### Sheets that contain germanium: layer spacing and interlayer binding energy

CP2K was used to calculate layer spacing and interlayer binding energy at the LDA level for 7 sheets that contain germanium, and the table reports the values obtained.

```
crystal                               form  layer spacing (Å)  binding energy of the two layers (J/m²)
GeSb2Se4     parallel, Se over a deeper Se              12.68                                    0.298
Al2GeI2             turned 180°, I over Al               9.84                                    0.147
GeSb2S4        parallel, S over a deeper S              12.14                                    0.307
GeIBr               turned 180°, I over Ge               6.41                                    0.148
ScGe2SbSe5            parallel, Se over Sb              15.81                                    0.201
GeBi2Te4           turned 180°, Te over Te              14.95                                    0.103
Sc2GeTe2Se2        turned 180°, Se over Te              14.13                                    0.126
```

The highest interlayer binding energy in the table belongs to GeSb2S4 (0.307 J/m²), the lowest to GeBi2Te4 (0.103 J/m²). Layer spacing and interlayer binding energy do not follow each other in any evident way here. Splitting the table into the 3 crystals that contain antimony and the remainder gives mean interlayer binding energies of 0.269 J/m² and 0.131 J/m², respectively.